# Calculated mean nearest-neighbour distance and band gap of sheets that contain vanadium

The values in the table below are the mean nearest-neighbour distance and band gap of 10 sheets that contain vanadium, calculated with r2SCAN+D3(BJ) using the unnamed plane-wave code.

```
crystal            form  mean nearest-neighbour distance (Å)  band gap (eV)
V2O5           2 layers                                 1.68            2.3
V2MoO8     single layer                                 1.71            1.6
VMoO5          2 layers                                 1.71            0.7
TaVMoO8    single layer                                 1.75            1.8
V2Pd3S8        2 layers                                 2.17            1.5
TaVS5      single layer                                 2.23            0.0
VS2        single layer                                 2.34            0.0
VSnS4      single layer                                 2.43            0.0
V2Se           2 layers                                 2.54            0.0
ZrHfV2Se8      2 layers                                 2.56            0.0
```

Among the crystals that contain oxygen, of which there are 4, the mean band gap comes to 1.6 eV. The other crystals have a mean of 0.2 eV. The band gap and the mean nearest-neighbour distance broadly run against each other here, so that a larger band gap usually comes with a smaller mean nearest-neighbour distance. TaVMoO8 and VMoO5 go against the trend. With a band gap of 1.8 eV, TaVMoO8 lies above VMoO5 at 0.7 eV, while its mean nearest-neighbour distance is larger, at 1.75 Å against 1.71 Å.